Computed minimum direct gap and mean nearest-neighbour distance of crystals that contain silicon

This table holds the minimum direct gap and mean nearest-neighbour distance that I calculated for 16 crystals that contain silicon. The calculations were done with revPBE in SIESTA 5.4.2.

```
crystal      structure  minimum direct gap (eV)  mean nearest-neighbour distance (Å)
SiGe              Imm2                      0.6                               2.4333
HfSiC2          P6_3mc                      1.1                               1.9909
TiSiC2          P6_3mc                      1.3                               1.9554
Hf3SiO8           Immm                      2.6                               1.9404
Zr2SiPbO8        I-4m2                      1.7                               1.9202
Hf2SiPbO8        I-4m2                      1.7                               1.9165
SiC        zinc blende                      4.6                               1.9082
ZrSiGe2O8         Cmmm                      1.5                               1.8999
ZrSiO4            Cmmm                      1.3                               1.8789
TiSiO4            Cmmm                      1.0                               1.8519
Si3N4            Fd-3m                      3.3                               1.8260
SiO2          I4_1/amd                      6.0                               1.7772
CdSi2SnO7           C2                      2.4                               1.7479
TiSiO4              C2                      3.7                               1.7160
SiO2             I-42d                      6.2                               1.6447
Si2CO6              C2                      6.2                               1.5064
```

Crystals with a larger minimum direct gap mostly have a smaller mean nearest-neighbour distance. This does not hold for Hf3SiO8 and TiSiO4 (Cmmm). Although Hf3SiO8 has the larger minimum direct gap (2.6 eV against 1.0 eV), its mean nearest-neighbour distance of 1.9404 Å is larger than that of TiSiO4 (Cmmm), 1.8519 Å. I record a further deviation for SiC relative to CdSi2SnO7: the minimum direct gap of SiC (4.6 eV) is larger than that of CdSi2SnO7 (2.4 eV), whereas the mean nearest-neighbour distance of SiC (1.9082 Å) is larger than that of CdSi2SnO7 (1.7479 Å).